We used GPAW with PBEsol to calculate the substitution energy, maximum gap near the Fermi level and maximum atomic spin moment of 11 molybdenum-doped crystals, and the table summarizes what came out.

\begin{tabular}{lrrrrr}
\hline
crystal & crystal structure & defect & substitution energy (eV) & max. gap near the Fermi level (eV) & max. spin moment of an atom (μB) \\
\hline
YNbO4 & P2/c & Mo-doped, cell of 24 atoms & 3.303 & 2.4 & 0.73 \\
LuScTa2O8 & P2 & Mo-doped, cell of 24 atoms & 3.850 & 2.4 & 0.77 \\
YScTa2O8 & P2 & Mo-doped, cell of 24 atoms & 3.830 & 2.5 & 0.75 \\
LaYNb2O8 & C2 & Mo-doped, cell of 24 atoms & 3.302 & 2.6 & 0.73 \\
TaCu2AgSe4 & P-42m & Mo-doped, cell of 32 atoms & 1.986 & 0.9 & 0.62 \\
Li2VCuS4 & P-42m & Mo-doped, cell of 32 atoms & 1.637 & 1.1 & 0.51 \\
ZrVF6 & Fm-3m & Mo-doped, cell of 32 atoms & 3.897 & 0.4 & 2.46 \\
TaNbO5 & Pmc2\_1 & Mo-doped, cell of 28 atoms & 3.501 & 2.1 & 0.51 \\
CdAs2O6 & P-31m & Mo-doped, cell of 27 atoms & -1.586 & 1.9 & 0.63 \\
NbCu3Se4 & P-43m & Mo-doped, cell of 32 atoms & 2.027 & 1.0 & 0.53 \\
CaZrTa2O8 & C2 & Mo-doped, cell of 24 atoms & 3.511 & 2.2 & 0.74 \\
\hline
\end{tabular}

The substitution energy is highest for Mo-doped ZrVF6 (3.897 eV) and lowest for Mo-doped CdAs2O6 (-1.586 eV). The maximum atomic spin moment tends to follow the substitution energy, being larger for most crystals whose substitution energy is higher.

A counterexample is Mo-doped TaNbO5, whose substitution energy (3.501 eV) is higher than that of Mo-doped CdAs2O6 (-1.586 eV) but whose maximum atomic spin moment (0.51 μB) is smaller than the value for Mo-doped CdAs2O6 (0.63 μB). A similar substitution energy, 3.830 eV for Mo-doped YScTa2O8 and 3.897 eV for Mo-doped ZrVF6, does not mean a similar maximum atomic spin moment here: the values are 0.75 μB and 2.46 μB.